# Band gap and ionisation energy of selected films that contain cadmium

The table lists the band gap and ionisation energy of 15 films that contain cadmium, calculated at the r2SCAN level with GPAW 26.7.0.

| crystal | crystal structure | film | band gap (eV) | ionisation energy (eV) |
|---|---|---|---|---|
| KCdSb(100) | P4/nmm | 19.2 Å | 0.53 | 3.3 |
| Cd2PCl(11-20) | R3m | 10.8 Å | 1.15 | 5.1 |
| CdSiTeC(11-20) | R3m | 5.8 Å | 0.91 | 5.3 |
| CdHg2Te3(11-20) | P3m1 | 4.6 Å | 1.81 | 5.4 |
| CdSnP2(110) | I-42d | 8.3 Å | 1.15 | 5.5 |
| Tl2CdGeTe4(100) | I-42m | 12.5 Å | 1.05 | 5.5 |
| ZnCdHgTe3(11-20) | P3m1 | 4.5 Å | 2.15 | 5.5 |
| CdCu2GeSe4(100) | I-42m | 14.3 Å | 0.78 | 5.8 |
| Cd2SeS(10-10) | P6_3mc | 11.0 Å | 1.21 | 5.8 |
| MgCd2Te2Se(010) | Cm | 9.0 Å | 2.25 | 5.9 |
| Cd2HgS3(11-20) | P3m1 | 6.2 Å | 1.75 | 6.0 |
| Cd5HgS6(010) | Cm | 12.6 Å | 1.63 | 6.1 |
| MgCdSeS(11-20) | P3m1 | 12.5 Å | 2.38 | 6.2 |
| Zn2CdS3(100) | Cmc2_1 | 11.9 Å | 2.70 | 6.5 |
| CdF2(111) | fluorite | 12.5 Å | 3.91 | 8.6 |

The ionisation energy ranges from 3.3 eV for KCdSb(100) to 8.6 eV for CdF2(111). Crystals with a higher ionisation energy tend to have a larger band gap. This tendency is not without exceptions. Although CdCu2GeSe4(100) has the higher ionisation energy (5.8 eV against 5.4 eV for CdHg2Te3(11-20)), its band gap of 0.78 eV is smaller than that of CdHg2Te3(11-20), 1.81 eV. Likewise, Cd5HgS6(010) does not follow the trend when compared with ZnCdHgTe3(11-20): its ionisation energy is higher (6.1 eV against 5.5 eV), whereas its band gap, at 1.63 eV, is smaller than the 2.15 eV of ZnCdHgTe3(11-20).